The table lists the densities of states near the Fermi level of 8 crystals of space group I4_1/amd, calculated with LDA in VASP 6.6.1. The geometries come from a prior relaxation with r2SCAN. The formula alone determines the mean atomic mass given in the table.

| crystal | DOS within 0.2 eV of the Fermi level (states/eV per atom) | mean atomic mass (u) |
|---|---|---|
| NbO2 | 0.26 | 41.63 |
| LiTiO2 | 0.30 | 21.70 |
| MoB | 0.33 | 53.38 |
| TiNbN2 | 0.46 | 42.20 |
| InCuSe2 | 0.48 | 84.08 |
| Sn | 0.48 | 118.71 |
| La2BiTe | 0.54 | 153.60 |
| IrO2 | 0.59 | 74.74 |

Where the mean atomic mass is higher, the density of states near the Fermi level is mostly higher too. Sn goes against this: its mean atomic mass is higher than that of IrO2 (118.71 u against 74.74 u), yet its density of states near the Fermi level is lower (0.48 states/eV per atom against 0.59 states/eV per atom). NbO2 and TiNbN2 have nearly the same mean atomic mass (41.63 u and 42.20 u) but clearly different density of states near the Fermi level (0.26 states/eV per atom and 0.46 states/eV per atom).